Summary of band gap, minimum optical phonon frequency and maximum zone-centre phonon frequency without LO shift for crystals that contain silicon

For 8 crystals that contain silicon we calculated the band gap, minimum optical phonon frequency and maximum zone-centre phonon frequency without LO shift with LDA in CP2K. The values are set out in the following table.

| crystal | structure | band gap (eV) | min. optical phonon at Γ (cm⁻¹) | max. phonon at Γ, no LO shift (cm⁻¹) |
|---|---|---|---|---|
| SiGe | I-4m2 | 0.000 | 108.1 | 251.8 |
| CoSi2 | fluorite | 0.000 | 342.2 | 347.2 |
| Cr3Si | Pm-3n | 0.000 | 219.1 | 436.3 |
| Si3Sn | R3m | 0.173 | 80.4 | 475.7 |
| Si6GeSn | R3m | 0.294 | 88.7 | 485.9 |
| Si3GeC2 | I-4m2 | 0.000 | 132.4 | 745.2 |
| TiSiC2 | P6_3mc | 1.102 | 79.0 | 814.3 |
| ZrSiO4 | F-43m | 4.901 | 26.3 | 1061.8 |

On the whole, crystals with a larger band gap have a lower minimum optical phonon frequency. Si6GeSn and Si3Sn are an exception: the band gap of Si6GeSn is larger (0.294 eV against 0.173 eV), but its minimum optical phonon frequency of 88.7 cm⁻¹ is higher than that of Si3Sn (80.4 cm⁻¹). Measured band gaps are usually larger than those obtained with LDA.